Calculated minimum optical phonon frequency, electronic permittivity and effective electron mass of crystals that contain scandium

I calculated minimum optical phonon frequency, electronic permittivity and effective electron mass for 6 crystals that contain scandium with PBE, using the unnamed code. The results are collected in the table below.

\begin{tabular}{lrrrr}
\hline
crystal & structure & min. optical phonon at Γ (cm⁻¹) & electronic relative permittivity & electron mass (mₑ) \\
\hline
KScF4 & I-4m2 & -126.7 & 2.050 & 2.388 \\
Sc2HgS4 & P-42m & 41.5 & 5.998 & 0.282 \\
Sc3BN4 & Cmc2\_1 & -351.0 & 8.017 & 0.727 \\
Sc2AlN3 & C2/m & -72.9 & 9.053 & 0.239 \\
ScInN2 & C2 & 121.8 & 9.635 & 0.205 \\
Sc4InN5 & C2/m & 123.2 & 9.875 & 0.419 \\
\hline
\end{tabular}

I find the highest minimum optical phonon frequency for Sc4InN5 (123.2 cm⁻¹) and the lowest for Sc3BN4 (-351.0 cm⁻¹). Crystals with a higher minimum optical phonon frequency mostly have a higher electronic permittivity as well. KScF4 and Sc3BN4 are an exception. KScF4 has the higher minimum optical phonon frequency (-126.7 cm⁻¹ against -351.0 cm⁻¹). Yet its electronic permittivity is lower, at 2.050 against 8.017. A negative entry in the table of phonon frequencies marks an imaginary frequency. I take it as a sign that the structure is unstable in the form I computed.